Calculations with MACE-MPA-0+D3(BJ) in MACE 0.3.16 give the density, Poisson's ratio, bulk modulus and Young's modulus of 14 crystals of four elements. The table collects the results.

| crystal | density (g/cm³) | Poisson's ratio | bulk modulus (GPa) | Young's modulus (GPa) |
|---|---|---|---|---|
| Hf2Sn2Se7S (Cm) | 6.48 | 0.22 | 25.4 | 42 |
| ZrSn2Se3S3 (Cm) | 5.07 | 0.25 | 29.8 | 45 |
| WMoTeS3 (Pmn2_1) | 7.09 | 0.25 | 52.9 | 80 |
| Ga4TeSe2S (Cm) | 4.97 | 0.25 | 32.4 | 49 |
| Al5Ga3In2N10 (Pm) | 6.24 | 0.26 | 230.9 | 339 |
| Zr3TiNi4Ge4 (P-43m) | 7.29 | 0.29 | 156.2 | 197 |
| Bi5SbTe2S7 (Cm) | 6.62 | 0.29 | 32.4 | 41 |
| Mg2ZnBe2O5 (Imm2) | 3.65 | 0.30 | 137.8 | 162 |
| Ce2AlGaO6 (R-3) | 7.04 | 0.31 | 178.3 | 205 |
| GaIn3Te2S2 (P3m1) | 5.14 | 0.31 | 24.6 | 28 |
| MgZn2Be2O5 (Cm) | 4.34 | 0.31 | 144.2 | 163 |
| Ga2In4Sb3P3 (Cm) | 5.26 | 0.32 | 57.2 | 62 |
| CaAlGa3O7 (P1) | 4.00 | 0.33 | 99.8 | 99 |
| Zn3Hg3Te5Se (P3m1) | 6.79 | 0.35 | 46.7 | 41 |

Among these crystals, the density of Zr3TiNi4Ge4 is highest, namely 7.29 g/cm³. That of Mg2ZnBe2O5 is lowest, namely 3.65 g/cm³. In this table, the Poisson's ratio and the density show no clear relation. On average, the density is 4.76 g/cm³ for the 4 crystals that contain oxygen, and 6.09 g/cm³ for the rest.